We calculated the band gap, ionisation energy and electron affinity of 14 films with (110) faces using HSEsol as implemented in VASP. The table below collects the values. The calculations started from structures that had already been relaxed with PBE.

```
crystal,crystal structure,film,band gap (eV),ionisation energy (eV),electron affinity (eV)
Ge6As2N4O3(110),–,"9 Å, As at the surface",0.94,6.0,5.02
InN(110),zinc blende,8.9 Å,1.08,6.0,4.88
HgTe(110),zinc blende,11.8 Å,0.85,5.4,4.57
SiO2(110),C222_1,13.1 Å,3.17,7.7,4.49
AlAs(110),zinc blende,10.1 Å,1.40,5.8,4.45
InAs(110),zinc blende,17.5 Å,0.85,5.3,4.43
InCuSe2(110),I-42d,8.3 Å,1.43,5.8,4.35
GaCuSe2(110),I-42d,10.1 Å,1.87,6.0,4.11
ZnTe(110),zinc blende,10.9 Å,2.40,5.8,3.40
NaAgO(110),half-Heusler,6.0 Å,1.38,4.5,3.16
KI(110),CsCl type,12.3 Å,3.94,5.8,1.82
NaLaO2(110),I4_1/amd,5.1 Å,2.30,3.9,1.62
CsI(110),–,"11 Å, Cs at the surface",4.38,5.9,1.54
CsH(110),CsCl type,13.6 Å,2.72,3.5,0.75
```

The mean band gap was 1.06 eV for the 3 crystals that contain arsenic and 2.32 eV for the remainder. The band gap and the electron affinity tended to move in opposite directions in this table. One exception was SiO2(110) compared with NaAgO(110). Its band gap was larger, at 3.17 eV versus 1.38 eV, but its electron affinity, at 4.49 eV, was larger than the 3.16 eV of NaAgO(110).